Here are calculated values for 12 point defects in crystals that contain platinum, covering maximum shift of a host atom and outward shift of the neighbours, obtained with MACE-MPA-0 using MACE.

```
crystal     crystal structure                                             defect  max. shift of a host atom (Å)  mean outward shift of neighbours (Å)
PtBi2                    P31m         Bi vacancy (site 1 of 3), cell of 26 atoms                           0.12                                 -0.10
Cr3Pt                   Pm-3n                       Pt vacancy, cell of 31 atoms                           0.09                                 -0.09
NiPtSi2                  P4mm                       Pt vacancy, cell of 31 atoms                           0.12                                 -0.07
Pt2SiGe                  P4mm                Si-on-Ge antisite, cell of 32 atoms                           0.07                                 -0.06
PtRu3                    Imm2                Ru-on-Pt antisite, cell of 36 atoms                           0.03                                 -0.02
Na2PtC2                 P-3m1                       Pt vacancy, cell of 29 atoms                           0.13                                 -0.02
BaSrPt2As2              P-3m1                       Ba vacancy, cell of 23 atoms                           0.06                                 -0.01
Co2PdPt                  Cmmm                Pd-on-Pt antisite, cell of 32 atoms                           0.01                                  0.00
SrPt2             cubic Laves                       Pt vacancy, cell of 23 atoms                           0.06                                  0.01
PdPtS4                      –          S-on-Pd antisite, sheet, cell of 36 atoms                           0.04                                  0.02
Ni3PtSi4                   Pm  Pt-on-Ni antisite (site 3 of 3), cell of 32 atoms                           0.12                                  0.07
ThPt2Si2               P4/nmm  Th-on-Pt antisite (4-fold site), cell of 30 atoms                           0.27                                  0.27
```

Looking at the maximum shift of a host atom, the extremes are the Th-on-Pt antisite in ThPt2Si2 at 0.27 Å and the Pd-on-Pt antisite in Co2PdPt at 0.01 Å. Comparing the outward shift of the neighbours with the maximum shift of a host atom row by row, no consistent pattern shows up. Splitting the table, the 4 crystals that contain silicon come to a mean maximum shift of a host atom of 0.15 Å, and the others to 0.07 Å.